I calculated the Fermi velocity and density of states near the Fermi level of 13 crystals of space group P4mm with WC. The program used was FLEUR. The results are collected in the table. These calculations start from structures that had already been relaxed with r2SCAN. The mean atomic mass column was not calculated. It comes from the formula of each crystal.

| crystal | mean Fermi velocity (×10⁵ m/s) | mean atomic mass (u) | DOS within 0.2 eV of the Fermi level (states/eV per atom) |
|---|---|---|---|
| TiAlNiRu | 3.597 | 59 | 0.38 |
| NbCuRhRu | 4.034 | 90 | 0.43 |
| TiCuRuW | 3.695 | 99 | 0.47 |
| TiAlWMo | 2.855 | 89 | 0.58 |
| NbAlRhRu | 4.080 | 81 | 0.65 |
| NbGaRhRu | 3.814 | 92 | 0.69 |
| TiCuIrW | 2.509 | 122 | 0.73 |
| CuPtMo2 | 2.760 | 113 | 0.75 |
| TiCuRhW | 2.673 | 100 | 0.76 |
| TaAlNiRu | 3.438 | 92 | 0.83 |
| NbAlNiRu | 3.251 | 70 | 0.88 |
| TiCuPtW | 2.153 | 123 | 1.01 |
| CuRuMo2 | 2.499 | 89 | 1.03 |

In most cases, a higher density of states near the Fermi level goes with a lower Fermi velocity. The trend does not hold for NbAlRhRu and TiAlNiRu. NbAlRhRu has a density of states near the Fermi level of 0.65 states/eV per atom, while TiAlNiRu has 0.38 states/eV per atom. However, NbAlRhRu has a Fermi velocity of 4.080 ×10⁵ m/s, which is higher than the 3.597 ×10⁵ m/s of TiAlNiRu. The table spans values of the Fermi velocity from 2.153 ×10⁵ m/s to 4.080 ×10⁵ m/s. The top value is found for NbAlRhRu. The bottom value is found for TiCuPtW.